The table below lists the surface energy and mean nearest-neighbour distance of 14 films with (010) faces, all calculated with SevenNet-l3i5 in SevenNet 0.13.0.

| crystal | crystal structure | film | surface energy (J/m²) | mean nearest-neighbour distance (Å) |
|---|---|---|---|---|
| AuSn2Sb2(010) | Aea2 | 19.7 Å | 0.048 | 2.778 |
| Ge7C(010) | Cm | 9.5 Å | 0.596 | 2.240 |
| OsSe2(010) | Pnnm | 14.9 Å | 0.809 | 2.438 |
| AlInO3(010) | Cc | 9.2 Å | 1.151 | 1.812 |
| PtIrSi2(010) | P2_1/m | 5.4 Å | 1.550 | 2.370 |
| Hf2Ti2CN(010) | Cmmm | 15.3 Å | 1.619 | 2.154 |
| NbV(010) | Cmmm | 18.6 Å | 1.710 | 2.665 |
| ZrO2(010) | P2_1/c | 7.8 Å | 2.000 | 2.043 |
| ZrTiSi2(010) | Pmc2_1 | 10.4 Å | 2.046 | 2.534 |
| Sc4AlGaN6(010) | C2/m | 9.2 Å | 2.082 | 2.064 |
| HfTiSi2(010) | Pmc2_1 | 10.3 Å | 2.124 | 2.518 |
| HfO2(010) | P2_1/c | 10.4 Å | 2.203 | 2.029 |
| TaNbP2(010) | Cm | 5.0 Å | 2.414 | 2.450 |
| RhRu3(010) | Pmmn | 6.5 Å | 2.469 | 2.646 |

AuSn2Sb2(010) has the largest mean nearest-neighbour distance in the table, at 2.778 Å, and AlInO3(010) the smallest, at 1.812 Å. Sorting the crystals by mean nearest-neighbour distance does not bring any clear order to their surface energies. Take OsSe2(010) and TaNbP2(010). Their mean nearest-neighbour distances are almost equal, at 2.438 Å and 2.450 Å, while their surface energies, at 0.809 J/m² and 2.414 J/m², are clearly different.